The formation energy and density of states near the Fermi level shown here for 16 crystals of four elements come from PBEsol calculations run in VASP 6.6.1.

| crystal | structure | formation energy (eV/atom) | DOS within 0.2 eV of the Fermi level (states/eV per atom) |
|---|---|---|---|
| TiGaFeCo | F-43m | -0.547 | 0.192 |
| CaZnNiP2 | I-4m2 | -0.651 | 0.453 |
| ZrTa2NbN4 | P2/m | -1.353 | 0.389 |
| Hf2TiNbN4 | R3m | -1.773 | 0.370 |
| Au4SiGeSb4 | Amm2 | 0.145 | 0.376 |
| Cr6SiSnB | P-6 | -0.057 | 0.892 |
| CoNiRuGe6 | Imm2 | -0.183 | 0.440 |
| TaVMo2P4 | Pmm2 | -0.854 | 0.437 |
| CaMnIrP2 | I-4m2 | -0.888 | 0.456 |
| Zr2Ta2CN | P3m1 | -0.902 | 0.614 |
| AlMo4SiN2 | P-6m2 | -0.296 | 0.968 |
| ZrHfV2N4 | Cmmm | -1.472 | 0.727 |
| TiNbAl2Ru4 | P4/mmm | -0.699 | 0.622 |
| CdCoSi2As2 | R3m | 0.072 | 0.555 |
| Zr2Hf2CuAu | C2/m | -0.287 | 0.559 |
| Sr2CuAsO6 | Fm-3m | -1.854 | 0.575 |

No clear relation between density of states near the Fermi level and formation energy can be seen in this table. Density of states near the Fermi level averages 0.698 states/eV per atom among the 4 crystals that contain silicon and 0.486 states/eV per atom among the others. The highest density of states near the Fermi level in the table belongs to AlMo4SiN2 (0.968 states/eV per atom), the lowest to TiGaFeCo (0.192 states/eV per atom). Some of these crystals exist only on paper, and calculations like these cannot show whether all of them can be made.